We calculated lattice parameter a, density and formation energy for 8 crystals with the cubic Laves structure. The method was SevenNet-l3i5. The program was SevenNet. The results are listed below.

```
crystal	a (Å)	density (g/cm³)	formation energy (eV/atom)
ScIr2	7.41	14.01	-0.7518
LuNi2	7.05	11.06	-0.5322
YNi2	7.18	7.40	-0.4449
ZrZn2	7.42	7.23	-0.2896
HfZn2	7.36	10.32	-0.2302
NaCd2	8.51	5.34	-0.1475
TaZn2	7.12	11.49	-0.1026
Li2La	8.57	3.22	0.0818
```

Where the density is higher, the lattice parameter a is usually smaller. ScIr2 and LuNi2 run against this tendency. The density of ScIr2 is higher, at 14.01 g/cm³ against 11.06 g/cm³. Yet its lattice parameter a is larger, at 7.41 Å against 7.05 Å. The lattice parameter a ranges from 7.05 Å for LuNi2 to 8.57 Å for Li2La.